## Formation energy and lattice parameter c for a set of crystals of space group Aem2

The table lists the formation energy and lattice parameter c of 13 crystals of space group Aem2, calculated with PBEsol in the unnamed code.

```
crystal       formation energy (eV/atom)   c (Å)
GaFe2AgTe4                          0.11  12.095
CdCu2SiTe4                         -0.06  11.944
CdCu2SnTe4                         -0.12  12.263
ZnAu2SnSe4                         -0.16  11.715
In2HgTe4                           -0.25  12.390
AlGa3SbAsP2                        -0.32  11.294
VMoSi2Ge2                          -0.38   7.991
CdCu2SiS4                          -0.44  10.696
Hf3TaSiC                           -0.45   8.683
AlGaAg2S4                          -0.59  10.856
TiZnCu2Se2S2                       -0.60  10.838
Hf3TaSiGe                          -0.69   9.151
CsErSe3S                           -1.17   8.574
```

As a tendency, the lattice parameter c is larger where the formation energy is higher. VMoSi2Ge2 and TiZnCu2Se2S2 go against it. Although the formation energy of VMoSi2Ge2 (-0.38 eV/atom) is higher than that of TiZnCu2Se2S2 (-0.60 eV/atom), its lattice parameter c (7.991 Å) is smaller than the 10.838 Å of TiZnCu2Se2S2.

The tendency fails for CdCu2SiTe4 and In2HgTe4 too. With -0.06 eV/atom against -0.25 eV/atom, the formation energy of CdCu2SiTe4 is higher, yet its lattice parameter c, 11.944 Å, is smaller than the 12.390 Å found for In2HgTe4. Split the table: 4 crystals contain tellurium, with a mean formation energy of -0.08 eV/atom. The others average -0.53 eV/atom. Whether all these crystals can be made is not shown by such calculations, and some of them exist only on paper.